### Calculated longitudinal speed of sound, shear modulus and transverse speed of sound of crystals that contain vanadium

Below are 16 crystals that contain vanadium with their longitudinal speed of sound, shear modulus and transverse speed of sound. Each value was computed in UPET 0.3.1 at the PET-OMat-S level.

```
crystal            longitudinal speed of sound (km/s)  shear modulus (GPa)  transverse speed of sound (km/s)
VGaCu2Se4 (I-4)                                  4.10                 19.2                             1.919
V3Bi3N8 (Pm)                                     3.59                 21.5                             1.822
MgVP2 (P6_3/mmc)                                 6.55                 41.0                             3.405
HfVO4 (Cm)                                       5.86                 51.3                             2.930
LuV2BiO8 (I-4)                                   5.50                 52.2                             2.756
La2TiVO6 (Fm-3m)                                 6.42                 61.6                             3.131
ZrTiVC2 (R3m)                                    6.72                 67.0                             3.447
VCo2 (Immm)                                      5.86                 68.0                             2.876
VSi2BiO8 (I-4m2)                                 6.90                 75.6                             3.741
NbVO4 (P-42_1m)                                  7.76                 78.0                             3.972
NbVAsP (Imm2)                                    6.47                 89.5                             3.691
NbV3O8 (P2/m)                                    8.17                 92.9                             4.453
VWSi2Ge2 (Cmmm)                                  6.32                126.8                             3.865
VRh3 (Cu3Au type)                                6.41                151.7                             3.733
TaVCN (Pmn2_1)                                   7.27                193.4                             4.278
VCrN2 (P6_3/mmc)                                 9.89                244.5                             6.146
```

A higher shear modulus usually goes with a higher transverse speed of sound in this table. The trend fails for VCo2 against MgVP2. Shear modulus: 68.0 GPa and 41.0 GPa. Transverse speed of sound: 2.876 km/s and 3.405 km/s. The transverse speed of sound of VCo2 is lower despite the higher shear modulus. VRh3 and NbVO4 are another exception. VRh3 has the higher shear modulus, 151.7 GPa against 78.0 GPa. Yet its transverse speed of sound is lower, 3.733 km/s against 3.972 km/s.